For 6 crystals that contain silicon, the formation energy and minimum direct gap given here were obtained from revPBE calculations carried out with SIESTA 5.4.2. The mean atomic mass needs no calculation of the crystal and is obtained from the formula alone.

| crystal | formation energy (eV/atom) | mean atomic mass (u) | minimum direct gap (eV) |
|---|---|---|---|
| SiSn (wurtzite) | 0.1648 | 73.40 | 0.15 |
| SiGe (Imm2) | 0.0348 | 50.36 | 0.57 |
| Si3N4 (I-43d) | -0.9235 | 20.04 | 4.12 |
| SiO2 (fluorite) | -1.3386 | 20.03 | 1.93 |
| SnSiO4 (Cmmm) | -1.7061 | 35.13 | 1.24 |
| SiO2 (rutile) | -2.3671 | 20.03 | 4.70 |

The formation energy is highest for SiSn, at 0.1648 eV/atom, and lowest for SiO2 (rutile), at -2.3671 eV/atom. In general, a higher formation energy goes along with a higher mean atomic mass in this set. This is not without exceptions. Si3N4, whose formation energy of -0.9235 eV/atom is higher than that of SnSiO4 (-1.7061 eV/atom), has a mean atomic mass of 20.04 u, which is lower than the 35.13 u of SnSiO4. Averaged over the 3 entries that contain oxygen, the formation energy is -1.8039 eV/atom, compared with -0.2413 eV/atom for the rest.